Crystals of space group R3 and their calculated mean nearest-neighbour distance, elastic constant C33, elastic constant C44 and elastic constant C12

This table reports calculated mean nearest-neighbour distance, elastic constant C33, elastic constant C44 and elastic constant C12 for 16 crystals of space group R3. The calculations were made with SevenNet-0 in SevenNet 0.13.0.

```
crystal,mean nearest-neighbour distance (Å),C33 (GPa),C44 (GPa),C12 (GPa)
MgZn5Te6,2.690,65.51,13.0,34
Ga5InSb6,2.708,62.94,13.7,31
Ni4Si3Ge,2.387,199.39,18.5,156
ScFeBiSbO6,2.050,78.21,24.4,59
MgZn4CdO6,2.013,178.04,33.0,104
Ti2AlBiO6,1.989,198.63,41.3,124
Fe4Si3Sn,2.340,232.65,45.5,113
ScIn3O6,2.130,197.10,56.3,139
Sc2Al3GaIn2O12,1.950,228.99,71.1,149
ZrHf3Mo2N6,2.225,592.13,73.4,147
Lu3ScAl2Ga2O12,1.972,185.24,74.7,153
LuSc3Al2Ga2O12,1.958,224.86,75.8,155
YAl2GaO6,1.950,258.90,75.9,153
MgHfCdGeO6,1.988,246.72,78.4,127
Mg2HfSnO6,2.052,239.72,82.8,114
Li2TaSbO6,1.984,252.62,106.0,52
```

The table shows a general trend of lower elastic constants C44 in crystals with larger mean nearest-neighbour distances. The tendency does not hold for Mg2HfSnO6 and Sc2Al3GaIn2O12. The mean nearest-neighbour distance is 2.052 Å for Mg2HfSnO6 and 1.950 Å for Sc2Al3GaIn2O12, so it is larger for Mg2HfSnO6, whereas the elastic constant C44 of Mg2HfSnO6 (82.8 GPa) is higher than that of Sc2Al3GaIn2O12 (71.1 GPa).

Another case I found runs against the trend as well. For ZrHf3Mo2N6 the mean nearest-neighbour distance is 2.225 Å and for MgZn4CdO6 it is 2.013 Å, so ZrHf3Mo2N6 has the larger mean nearest-neighbour distance. Even so, the elastic constant C44 of ZrHf3Mo2N6, 73.4 GPa, is higher than that of MgZn4CdO6, 33.0 GPa. MgZn4CdO6 and MgHfCdGeO6 have nearly the same mean nearest-neighbour distance (2.013 Å and 1.988 Å), yet their elastic constants C44 differ clearly: 33.0 GPa against 78.4 GPa.